Computed density of states at the Fermi level, density and volume per atom across crystals that contain sulfur

Table of density of states at the Fermi level, density and volume per atom, calculated with rev-vdW-DF2 in CP2K 2026.2, covering 8 crystals that contain sulfur. Mean atomic mass comes straight from the formula, not from the calculations.

<table>
<tr><th>crystal</th><th>structure</th><th>DOS at the Fermi level (states/eV per atom)</th><th>density (g/cm³)</th><th>volume per atom (Å³)</th><th>mean atomic mass (u)</th></tr>
<tr><td>NbSn2Se3S3</td><td>P3m1</td><td>0.33</td><td>5.2</td><td>23.566</td><td>73.7</td></tr>
<tr><td>NbWTe2S2</td><td>P3m1</td><td>0.84</td><td>7.2</td><td>22.827</td><td>99.3</td></tr>
<tr><td>WSnSe2S2</td><td>P-6m2</td><td>0.32</td><td>6.7</td><td>21.752</td><td>87.4</td></tr>
<tr><td>NbMoSe3S</td><td>P3m1</td><td>0.51</td><td>6.1</td><td>20.842</td><td>76.3</td></tr>
<tr><td>TiSeS</td><td>P-3m1</td><td>0.21</td><td>4.3</td><td>20.482</td><td>53.0</td></tr>
<tr><td>TiSeS</td><td>P3m1</td><td>0.24</td><td>4.3</td><td>20.412</td><td>53.0</td></tr>
<tr><td>NbWSe2S2</td><td>P-6m2</td><td>0.50</td><td>6.9</td><td>20.036</td><td>83.1</td></tr>
<tr><td>ReWSe2S2</td><td>P-6m2</td><td>0.43</td><td>8.6</td><td>18.972</td><td>98.7</td></tr>
</table>

Most crystals with a higher density have a higher density of states at the Fermi level too, but the trend is not strict. ReWSe2S2 goes against this: its density is higher than that of NbMoSe3S (8.6 g/cm³ against 6.1 g/cm³), yet its density of states at the Fermi level of 0.43 states/eV per atom is lower than the 0.51 states/eV per atom of NbMoSe3S. Range of density of states at the Fermi level: from 0.21 states/eV per atom for TiSeS (P-3m1) up to 0.84 states/eV per atom for NbWTe2S2.